### Current results on effective hole mass, effective electron mass and band gap for crystals that contain yttrium

In this round I calculated effective hole mass, effective electron mass and band gap for 11 crystals that contain yttrium using VASP with r2SCAN, and I list the values here. All structures were relaxed beforehand with PBEsol, and I kept them fixed for the calculations reported here. Unlike the other columns, the mean atomic mass needs no calculation beyond the formula.

```
crystal    structure  mean atomic mass (u)  hole mass (mₑ)  electron mass (mₑ)  band gap (eV)
Y2HSe2I         Pmm2                  77.3           1.264                0.37           0.48
Y2Sc2GaN5        R3m                  40.7           0.642                0.31           0.76
YSc2Al2N5       R-3m                  30.3           0.454                0.33           0.83
YGaN2          P-4m2                  46.7           1.390                0.24           0.83
YGa2N3            Cm                  45.1           2.453                0.18           1.59
Y4MgZnS8       F-43m                  50.1           0.611                0.34           1.60
YSc2In2N5        R3m                  47.8           0.429                0.58           1.64
Ca2YInSe5     Cmc2_1                  75.4           0.776                0.42           1.82
LuYAl2O6       P-3m1                  41.4           1.176                0.41           4.44
Y2O3           P-3m1                  45.2           0.928                0.78           4.74
LaY3O6            R3                  50.2           1.808                0.61           4.82
```

On the whole, a larger effective electron mass is mostly found in the crystals whose band gap is larger. I note an exception in YGa2N3 compared with Y2HSe2I: its band gap is larger (1.59 eV versus 0.48 eV), while its effective electron mass is smaller (0.18 mₑ versus 0.37 mₑ). For the 3 entries that contain oxygen, I get a mean effective electron mass of 0.60 mₑ. The other crystals give a mean of 0.35 mₑ. I should add that these calculations say nothing about whether every one of these crystals can be made. Some exist only on paper.